Properties of point defects in crystals that contain aluminium: maximum atomic spin moment and gap between filled and empty levels

Calculated values of maximum atomic spin moment and gap between filled and empty levels are given below for 8 point defects in crystals that contain aluminium. All calculations were performed with PW91 in SIESTA 5.4.2. The calculations were performed on structures relaxed in advance with PBEsol.

| crystal | crystal structure | defect | max. spin moment of an atom (μB) | gap between filled and empty levels (eV) |
|---|---|---|---|---|
| AlN | wurtzite | C-doped, cell of 36 atoms | 0.43 | 0.264 |
| Al2GaInO6 | Cm | Pb-doped, cell of 40 atoms | 0.26 | 0.000 |
| AlInO3 | R3c | Pb-doped, cell of 40 atoms | 0.23 | 0.000 |
| Al2O3 | C2/m | 5.56% F | 0.27 | 0.512 |
| GaAlP2 | R3m | Sn-doped, +4.5% biaxial strain in the (0001) plane, cell of 28 atoms | 0.25 | 0.000 |
| AlGa2N3 | Cm | Al interstitial, cell of 37 atoms | 0.32 | 0.143 |
| Al3Ga2InN6 | P3m1 | Pb-doped, cell of 36 atoms | 0.19 | 0.000 |
| AlGa3O6 | Cm | Ga vacancy (site 3 of 3), cell of 29 atoms | 0.74 | 0.052 |

Where the maximum atomic spin moment is larger, the gap between filled and empty levels is usually larger too. One exception is given by the Ga vacancy in AlGa3O6 and Al2O3 with 5.56% F, with values of maximum atomic spin moment of 0.74 μB and 0.27 μB and values of gap between filled and empty levels of 0.052 eV and 0.512 eV. Here the crystal with the larger maximum atomic spin moment, the Ga vacancy in AlGa3O6, has the smaller gap between filled and empty levels. Averaged over the 5 crystals that contain gallium, the gap between filled and empty levels is 0.039 eV. The remaining crystals average 0.259 eV.